Table of surface energy and work function for films that contain tellurium

Each of the 9 films that contain tellurium in the table has its surface energy and work function listed, as calculated with PBE in GPAW 26.7.0.

```
crystal         crystal structure    film  surface energy (J/m²)  work function (eV)
ZrGeTe(100)                P4/nmm   9.6 Å                  1.148                4.26
TlSbTe2(11-20)               R-3m   6.7 Å                  0.370                4.34
RuTe2(100)                   Pnnm   5.3 Å                  1.340                4.63
CoTe(11-20)             NiAs type   5.9 Å                  0.588                4.63
TaNbTe8(100)                 P422  13.3 Å                  0.109                4.68
ReTeS(001)                  F-43m  15.2 Å                  0.499                4.72
RuTeSe(100)                Pmn2_1   3.9 Å                  0.802                4.78
Pt2TeSe2S(010)                 Cm   7.6 Å                  0.833                5.00
PtTeS(11-20)                 P3m1   5.8 Å                  0.704                5.20
```

Sorting the crystals by surface energy leaves the work functions without a clear trend.